Calculated volume per atom and minimum direct gap of crystals that contain calcium

Calculations with GPAW at the PBEsol level have now been completed for 10 crystals that contain calcium, and the table gives their volume per atom and minimum direct gap.

| crystal | structure | volume per atom (Å³) | minimum direct gap (eV) |
|---|---|---|---|
| CaTiSiO5 | C2/c | 11.534 | 3.166 |
| CaGeSe3 | R3c | 28.355 | 0.958 |
| Ca2HN | P-3m1 | 15.884 | 1.766 |
| Ca2ZrHfO6 | P4/mmm | 13.651 | 3.679 |
| Ca4Cl5F3 | P-43m | 20.549 | 5.098 |
| CaWS4 | I4_1/a | 23.347 | 0.814 |
| Ca3P2O8 | R-3m | 11.367 | 5.584 |
| CaMnAsF | P4/nmm | 16.303 | 0.283 |
| BaCaW2O8 | I-4 | 14.713 | 4.283 |
| Ca2Si | Pnma | 26.702 | 0.149 |

Where the volume per atom is larger, the minimum direct gap is usually smaller. The trend does not hold for Ca4Cl5F3 and CaTiSiO5. Although Ca4Cl5F3 has the larger volume per atom (20.549 Å³ against 11.534 Å³), its minimum direct gap is larger: 5.098 eV against 3.166 eV.